**Table of static permittivity and Young's modulus for crystals that contain sodium**

For 12 crystals that contain sodium, the static permittivity and Young's modulus were calculated with r2SCAN, using the unnamed plane-wave code, and are collected in the following table.

```
crystal      structure  static relative permittivity  Young's modulus (GPa)
Na3CuI4          P-43m                          4.58                    8.1
Na3CuBr4         P-43m                          4.32                    8.8
K2NaSbS4         I-42m                          7.92                   19.7
K2Na3Cl5        I4/mmm                          8.05                   32.1
Na2H6SeSO10         P1                          4.94                   33.6
NaLiTe          P4/nmm                         10.02                   39.3
NaMgAs          P4/nmm                         15.93                   56.4
NaLiNb2O6           R3                         33.84                  107.7
NaNbO3             R-3                         14.08                  111.9
NaMgF3            Pnma                          6.79                  117.1
NaNbO3             R3c                         39.35                  136.9
NaTaO3             R3c                         90.56                  203.8
```

The static permittivity is highest for NaTaO3 (90.56) and lowest for Na3CuBr4 (4.32). Where the static permittivity is higher, the Young's modulus is mostly higher too.

Against this tendency, NaLiTe has a higher static permittivity than NaMgF3 (10.02 against 6.79) and still a lower Young's modulus (39.3 GPa against 117.1 GPa). For the 5 crystals that contain oxygen, the mean static permittivity is 36.55. For the remaining ones, it is 8.23.